Below are 7 films that contain bismuth. For each one the mean nearest-neighbour distance and ionisation energy were calculated with r2SCAN, using the unnamed plane-wave code.

| crystal | crystal structure | film | mean nearest-neighbour distance (Å) | ionisation energy (eV) |
|---|---|---|---|---|
| KBiS2(11-20) | R-3m | 10.4 Å | 2.81 | 4.5 |
| TiAlBi2O6(11-20) | R-3 | 5.5 Å | 1.88 | 3.6 |
| BaAgBi(11-20) | P6_3/mmc | 7.4 Å | 3.03 | 3.7 |
| ZrCoBi(110) | half-Heusler | 4.4 Å | 2.40 | 4.0 |
| K2ZnCdBi2(11-20) | P-6m2 | 9.6 Å | 2.96 | 3.9 |
| Ge2BiSbTe5(010) | Cm | 6.1 Å | 2.77 | 4.7 |
| Ga5Bi3Sb2(110) | – | 11 Å, Sb at the surface | 2.70 | 4.5 |

Sort the crystals by ionisation energy. The mean nearest-neighbour distance then rises and falls without a clear trend.